Computed effective electron mass, band gap and volume per atom of crystals that contain barium

The following table covers 14 crystals that contain barium. It shows their calculated effective electron mass, band gap and volume per atom, obtained with PBE+D3(BJ) in SIESTA. One column needs no calculation at all. The mean atomic mass comes straight from the chemical formula. PBE+D3(BJ) usually gives band gaps that are smaller than those found by measurement.

| crystal | structure | mean atomic mass (u) | electron mass (mₑ) | band gap (eV) | volume per atom (Å³) |
|---|---|---|---|---|---|
| Ba2NaLiBi2 | P-62m | 120 | 0.1 | 0.52 | 34.28 |
| Ba2NaLiSb2 | P-62m | 91 | 0.2 | 0.74 | 32.73 |
| Ba3ZnP2S | P4/mmm | 82 | 0.4 | 0.43 | 32.61 |
| BaIF | P4/nmm | 94 | 0.4 | 4.18 | 28.81 |
| Ba2NaLiAs2 | P-62m | 76 | 0.2 | 0.75 | 28.19 |
| Ba2NaLiP2 | P-62m | 61 | 0.3 | 0.78 | 26.39 |
| BaAuTeF | P4/nmm | 120 | 0.3 | 0.92 | 23.87 |
| K3Ba2NaSn2O8 | P1 | 49 | 0.4 | 1.46 | 17.07 |
| KBaNaSnO4 | P-1 | 48 | 0.3 | 1.31 | 16.66 |
| Ba2LaSbO6 | C2/m | 63 | 0.5 | 3.31 | 16.50 |
| KBa2Na3Sn2O8 | P1 | 47 | 0.3 | 1.42 | 16.10 |
| BaLi4N2 | I4_1/amd | 28 | 0.3 | 0.77 | 14.67 |
| Ba2SrSn3O9 | P-3m1 | 57 | 0.1 | 0.30 | 14.41 |
| BaSr2Sn3O9 | P-3m1 | 54 | 0.1 | 0.48 | 14.17 |

Sorting the rows by band gap reveals a pattern. Crystals whose band gap is larger tend to have an effective electron mass that is larger, though not in every case. Ba2NaLiAs2 and Ba3ZnP2S go against this tendency. Ba2NaLiAs2 has the larger band gap of the two (0.75 eV and 0.43 eV), but its effective electron mass of 0.2 mₑ is smaller than that of Ba3ZnP2S, which is 0.4 mₑ. The series Ba2NaLiP2 0.78 eV, Ba2NaLiAs2 0.75 eV, Ba2NaLiSb2 0.74 eV, Ba2NaLiBi2 0.52 eV follows one element down its group. Step by step, the band gap falls.